**Calculated distance to the site's neighbours and change in volume per atom of point defects in crystals that contain lead**

The table lists distance to the site's neighbours and change in volume per atom for 17 point defects in crystals that contain lead, calculated with PBEsol in VASP.

```
crystal,crystal structure,defect,mean distance to neighbours (Å),change in volume (%)
Si3Pb3N8,C2,6.25% S,2.2686,4.94
BaHf2PbO6,Pmm2,16.7% N,2.2050,2.28
SnPb3S4,P4/mmm,6.25% Bi,3.0587,1.67
Pb2SeS,P4/mmm,"25% Br, +0.75% biaxial strain in the (001) plane",3.1515,1.18
Li3Pb,Fm-3m,"Bi-doped, cell of 32 atoms",2.8620,0.21
SnPbTe2,R-3m,14.3% Tl,3.2451,0.09
HfPbO3,Pbam,"Sb-doped, cell of 40 atoms",2.4481,0.06
GePb4C3,P-4m2,16.7% B,2.3283,-0.02
Pb3TeSe2,P-3m1,"Sb-doped, −1.5% biaxial strain in the (0001) plane, cell of 24 atoms",3.1160,-0.46
PbSe,rock salt,"Sn-doped, cell of 32 atoms",3.0008,-0.67
PbS2,Ibam,"12.5% In, +1% biaxial strain in the (100) plane",3.0191,-0.69
Sn2Pb3Se4S,Cm,11.1% In,2.9386,-1.04
Mg3Pb3SeS5,P3m1,"Ga-doped, cell of 48 atoms",2.8161,-1.38
Sn4PbSe5,I4/mmm,12.5% Ga,2.9616,-1.58
Ag5Pb2O6,P-31m,25% In,2.1876,-2.29
V2Pb3O8,C2,"In-doped, cell of 26 atoms",2.5643,-2.36
SnPb4Te5,R-3m,25% In,3.1239,-2.86
```

Sorting by the change in volume per atom leaves the distance to the site's neighbours without a clear pattern. Among the 4 crystals that contain oxygen, the mean distance to the site's neighbours is 2.3513 Å. Among the others it is 2.9146 Å.